## Table of maximum gap near the Fermi level and maximum shift of a host atom for point defects in crystals that contain sulfur

Listed here are the maximum gap near the Fermi level and maximum shift of a host atom of 13 point defects in crystals that contain sulfur, each value calculated with PBE+D3(BJ) in GPAW.

```json
[
  {"crystal": "ZnPS3", "crystal structure": "C2/m", "defect": "P interstitial, cell of 31 atoms", "max. gap near the Fermi level (eV)": 1.476, "max. shift of a host atom (Å)": 1.608},
  {"crystal": "ZrHfS4", "crystal structure": "P2/m", "defect": "Zr vacancy, cell of 23 atoms", "max. gap near the Fermi level (eV)": 0.996, "max. shift of a host atom (Å)": 0.902},
  {"crystal": "Ga3InSeS3", "crystal structure": "P3m1", "defect": "Cu interstitial, cell of 33 atoms", "max. gap near the Fermi level (eV)": 0.932, "max. shift of a host atom (Å)": 0.272},
  {"crystal": "GaIn5Se5S", "crystal structure": "P3m1", "defect": "Se vacancy (site 2 of 5), cell of 35 atoms", "max. gap near the Fermi level (eV)": 0.742, "max. shift of a host atom (Å)": 0.962},
  {"crystal": "Mo2SeS3", "crystal structure": "P3m1", "defect": "S-on-Se antisite, cell of 24 atoms", "max. gap near the Fermi level (eV)": 0.718, "max. shift of a host atom (Å)": 0.020},
  {"crystal": "GeS2", "crystal structure": "P4_2/nmc", "defect": "Ge-on-S antisite, cell of 24 atoms", "max. gap near the Fermi level (eV)": 0.607, "max. shift of a host atom (Å)": 0.427},
  {"crystal": "WMoSe2S2", "crystal structure": "P-6m2", "defect": "Mo-on-W antisite, cell of 24 atoms", "max. gap near the Fermi level (eV)": 0.591, "max. shift of a host atom (Å)": 0.005},
  {"crystal": "WMoS4", "crystal structure": "P-6m2", "defect": "Cu interstitial, cell of 25 atoms", "max. gap near the Fermi level (eV)": 0.502, "max. shift of a host atom (Å)": 0.213},
  {"crystal": "In4Se3S", "crystal structure": "P3m1", "defect": "In interstitial, cell of 33 atoms", "max. gap near the Fermi level (eV)": 0.370, "max. shift of a host atom (Å)": 0.342},
  {"crystal": "Ga2SeS", "crystal structure": "P-3m1", "defect": "Ga vacancy (site 4 of 4), cell of 47 atoms", "max. gap near the Fermi level (eV)": 0.346, "max. shift of a host atom (Å)": 1.188},
  {"crystal": "SnSeS", "crystal structure": "P3m1", "defect": "S vacancy, cell of 26 atoms", "max. gap near the Fermi level (eV)": 0.304, "max. shift of a host atom (Å)": 0.786},
  {"crystal": "Hf2Se3S", "crystal structure": "P-3m1", "defect": "S-on-Se antisite (site 1 of 3), cell of 36 atoms", "max. gap near the Fermi level (eV)": 0.289, "max. shift of a host atom (Å)": 0.035},
  {"crystal": "HfSeS", "crystal structure": "P2/m", "defect": "Hf vacancy (next to 4 S and 2 Se), −3% biaxial strain in the (100) plane, cell of 23 atoms", "max. gap near the Fermi level (eV)": 0.253, "max. shift of a host atom (Å)": 0.472}
]
```

There is no clear tendency linking the maximum gap near the Fermi level with the maximum shift of a host atom among these crystals. I split the table into the 9 crystals that contain selenium and the others. The mean maximum gap near the Fermi level is 0.505 eV for the first group and 0.895 eV for the second. The maximum gap near the Fermi level ranges from 0.253 eV for the Hf vacancy in HfSeS to 1.476 eV for the P interstitial in ZnPS3.